Below are net spin moments per atom for 8 crystals that contain oxygen. The values come from PW91 calculations run in SIESTA. These calculations used structures already relaxed with PBE. No calculation went into the mean atomic mass. It is taken from the formula.

| crystal | structure | net moment per atom (μB) | mean atomic mass (u) |
|---|---|---|---|
| Fe2SnPbO6 | R3 | 0.00 | 53.4 |
| HfFe2PbO6 | R3 | 0.00 | 59.3 |
| HfTiV2O8 | P2 | 0.17 | 38.0 |
| BaHfTi2O6 | R32 | 0.17 | 50.8 |
| NiAs2O6 | P-31m | 0.22 | 33.8 |
| Sr2ZrMnO6 | P4/mmm | 0.30 | 41.7 |
| VPO4 | Cmcm | 0.33 | 24.3 |
| SrRuO3 | cubic perovskite | 0.38 | 47.3 |

Crystals with a higher mean atomic mass mostly have a smaller net spin moment per atom. SrRuO3 and NiAs2O6 go against this. SrRuO3 has the higher mean atomic mass (47.3 u against 33.8 u), yet its net spin moment per atom is larger: 0.38 μB against 0.22 μB. Of the crystals listed, 3 contain hafnium. For them the net spin moment per atom averages 0.11 μB. The remaining crystals average 0.25 μB.